Calculations with revPBE in SIESTA 5.4.2 yield the density of states near the Fermi level, longitudinal speed of sound, Debye temperature and elastic constant C44 of the 9 crystals that contain carbon in the table.

```
crystal	structure	DOS within 0.2 eV of the Fermi level (states/eV per atom)	longitudinal speed of sound (km/s)	elastic Debye temperature (K)	C44 (GPa)
TiWC2	P4/mmm	0.385	7.631	692.4	185.61
NbC	rock salt	0.378	8.589	747.7	164.05
TiNbC2	P4/mmm	0.329	9.325	846.5	183.83
TiTaC2	P4/mmm	0.304	7.701	700.4	194.62
ZrC	rock salt	0.154	8.180	696.6	154.84
ZrTiC2	P4/mmm	0.154	8.796	772.3	157.59
TiC	rock salt	0.150	9.947	914.5	169.95
HfC	rock salt	0.139	6.231	539.5	174.25
Ge3C	P-4m2	0.109	5.500	413.9	72.25
```

The longitudinal speed of sound and the Debye temperature tend to increase together across the table. An exception is ZrC: its longitudinal speed of sound is higher than that of TiTaC2 (8.180 km/s against 7.701 km/s), yet its Debye temperature is lower (696.6 K against 700.4 K). Among the crystals, 5 contain titanium. Their mean longitudinal speed of sound is 8.680 km/s, that of the others 7.125 km/s.